## Maximum gap near the Fermi level, change in volume per atom, maximum atomic spin moment and distance to the site's neighbours across point defects in crystals that contain silicon

Here are 9 point defects in crystals that contain silicon with their maximum gap near the Fermi level, change in volume per atom, maximum atomic spin moment and distance to the site's neighbours. The values come from HSE06 calculations run in the unnamed code.

\begin{tabular}{lrrrrrr}
\hline
crystal & crystal structure & defect & max. gap near the Fermi level (eV) & change in volume (\%) & max. spin moment of an atom (μB) & mean distance to neighbours (Å) \\
\hline
MgSiO3 & C2/c & 25\% Sb & 2.2 & 6.938 & 0.20 & 1.9928 \\
SiO2 & C2/c & 4.17\% Br & 3.0 & 6.408 & 0.13 & 2.4993 \\
SiS2 & I-42d & Bi-doped, cell of 48 atoms & 1.8 & 3.065 & 0.14 & 2.5747 \\
In2Si2O7 & Fd-3m & Ga-doped, cell of 44 atoms & 3.1 & 2.162 & 0.19 & 1.9628 \\
Si2N2O & Cmc2\_1 & Co-doped, cell of 40 atoms & 3.1 & 1.395 & 3.10 & 1.8228 \\
Cu2SiS3 & Cc & 12.5\% V & 0.9 & 0.493 & 1.22 & 2.2469 \\
Ni2SiO4 & spinel & Cu-doped, cell of 28 atoms & 2.8 & 0.268 & 1.74 & 2.0812 \\
BaSi2 & Pnma & 3.12\% Cl & 0.7 & 0.245 & 0.12 & 3.1354 \\
Y2Si2O7 & C2/m & B-doped, cell of 33 atoms & 3.9 & -1.652 & 0.66 & 1.4890 \\
\hline
\end{tabular}

The largest maximum atomic spin moment belongs to Co-doped Si2N2O (3.10 μB), the smallest to BaSi2 with 3.12% Cl (0.12 μB). Crystals with a larger maximum atomic spin moment mostly have a smaller distance to the site's neighbours, though not in every case. Compare Cu2SiS3 with 12.5% V and Ga-doped In2Si2O7: Cu2SiS3 with 12.5% V has a maximum atomic spin moment of 1.22 μB and Ga-doped In2Si2O7 one of 0.19 μB, so Cu2SiS3 with 12.5% V has the larger maximum atomic spin moment. Its distance to the site's neighbours is larger, though: 2.2469 Å for Cu2SiS3 with 12.5% V, 1.9628 Å for Ga-doped In2Si2O7. A further exception: Cu-doped Ni2SiO4 has a larger maximum atomic spin moment than B-doped Y2Si2O7 (1.74 μB and 0.66 μB), and still its distance to the site's neighbours of 2.0812 Å is larger than the 1.4890 Å of B-doped Y2Si2O7.